Results for crystals of space group Fm-3m that contain aluminium: band gap, volume per atom and bulk modulus

VASP 6.6.1 was used with PBE to calculate the band gap, volume per atom and bulk modulus of 8 crystals of space group Fm-3m that contain aluminium. The table gives the results. The column of mean atomic mass is not output of the calculations. It is taken from the formula. Volumes from PBE are usually slightly too large. The densities are slightly too low as a result. The calculations cover crystals that may not all be makeable. Some exist only on paper.

```
crystal	band gap (eV)	volume per atom (Å³)	bulk modulus (GPa)	mean atomic mass (u)
Cs2AlAgBr6	1.190	32.663	22.40	88.01
K2AlAgCl6	2.187	26.037	28.76	42.57
LiScAl6	0.000	16.925	75.51	26.72
AlMo3	0.000	15.512	215.05	78.71
K2LiAlF6	7.457	12.685	48.43	22.61
AlFe3	0.000	11.815	171.44	48.63
Mn3Al	0.000	11.646	165.47	47.95
Na2LiAlF6	6.572	11.127	57.80	19.39
```

Where the bulk modulus is higher, the band gap is mostly smaller. Check K2LiAlF6 and Cs2AlAgBr6 for yourself. K2LiAlF6 has the higher bulk modulus (48.43 GPa, against 22.40 GPa for Cs2AlAgBr6), yet its band gap (7.457 eV) is larger than that of Cs2AlAgBr6 (1.190 eV). 3 crystals in the table contain lithium. Their mean band gap is 4.676 eV. The others average 0.675 eV.